Calculated maximum zone-centre phonon frequency without LO shift, bulk modulus and shear modulus of crystals that contain titanium

The table below lists the maximum zone-centre phonon frequency without LO shift, bulk modulus and shear modulus I have calculated so far for 17 crystals that contain titanium, using PET-OMat-S in UPET 0.3.1.

```
crystal     structure  max. phonon at Γ, no LO shift (cm⁻¹)  bulk modulus (GPa)  shear modulus (GPa)
TiAlGa2P4          Pm                                417.98               72.67                27.86
Li2TiCoAs2      P-4m2                                345.91               58.00                28.71
TiNi        CsCl type                                202.70              154.21                32.61
Zr3Ti2Al          R32                                287.65               91.36                37.67
Ti3Ge           Pm-3n                                313.25              115.36                46.70
Ti3PtSi3Ge         Pm                                374.00              123.78                49.89
Ti4MoAs4C        P3m1                                525.64              135.25                59.83
Ti2FeNiO6          R3                                674.67              164.89                62.47
TiAl2Co3        P-3m1                                341.06              174.93                71.72
TiNi4Mo          C2/m                                273.71              196.13                76.17
Ti2W5            Fmmm                                222.56              224.13                78.09
TiMoSi          P-62m                                439.38              184.49                83.37
Zr2HfTiSi4         Pm                                400.90              142.12                88.32
TiTaNbCo9        Amm2                                263.79              211.77               109.31
Ti2NbAlRu4       R-3m                                299.13              211.00               109.54
Ti4TaC5          R-3m                                695.84              257.88               175.79
Ti2VCN2         P-3m1                                661.72              271.26               178.87
```

On the whole, a higher bulk modulus is mostly found in the crystals whose shear modulus is higher. The trend does not hold for Ti3PtSi3Ge and TiNi. Although the shear modulus of Ti3PtSi3Ge is higher (49.89 GPa compared with 32.61 GPa), its bulk modulus of 123.78 GPa is lower than the 154.21 GPa of TiNi.

I also found Zr2HfTiSi4 and TiAl2Co3 to go against the trend. The shear modulus of Zr2HfTiSi4 is higher, at 88.32 GPa compared with 71.72 GPa for TiAl2Co3, but its bulk modulus is lower, at 142.12 GPa against 174.93 GPa. The 3 crystals that contain carbon have a mean shear modulus of 138.16 GPa, while the others average 64.46 GPa.